Calculated density of states near the Fermi level and maximum atomic spin moment for crystals that contain platinum

This table collects calculated density of states near the Fermi level and maximum atomic spin moment for 8 crystals that contain platinum. The method throughout is r2SCAN, and the program is the unnamed code. All structures were first relaxed with LDA. Only then were the listed properties calculated, with a different method. The mean atomic mass is given from the formula of each crystal. No calculation of the structure enters it.

```
crystal,structure,DOS within 0.2 eV of the Fermi level (states/eV per atom),max. spin moment of an atom (μB),mean atomic mass (u)
Fe3CoNiPt,P3m1,0.6,2.88,80.0
Co5Pd2Pt,P3m1,0.8,2.04,87.8
Fe3NiPdPt,P3m1,0.6,3.08,88.0
FeCo2Pt,C2/m,0.8,2.91,92.2
CoNiPt2Si2,R-3m,0.3,1.93,94.0
MnCoNi3Pt3,P-4m2,1.2,3.61,109.4
FePt,CsCl type,1.0,3.18,125.5
CoPt,R-3m,0.8,2.06,127.0
```

As a rule, crystals with a larger maximum atomic spin moment also have a higher density of states near the Fermi level, though the tendency is not strict. Fe3NiPdPt and Co5Pd2Pt show an exception. The maximum atomic spin moment is larger for Fe3NiPdPt (3.08 μB, against 2.04 μB for Co5Pd2Pt), yet the density of states near the Fermi level of Fe3NiPdPt is lower: 0.6 states/eV per atom against 0.8 states/eV per atom. Of the crystals listed, MnCoNi3Pt3 has the largest maximum atomic spin moment, at 3.61 μB, and CoNiPt2Si2 has the smallest maximum atomic spin moment, at 1.93 μB.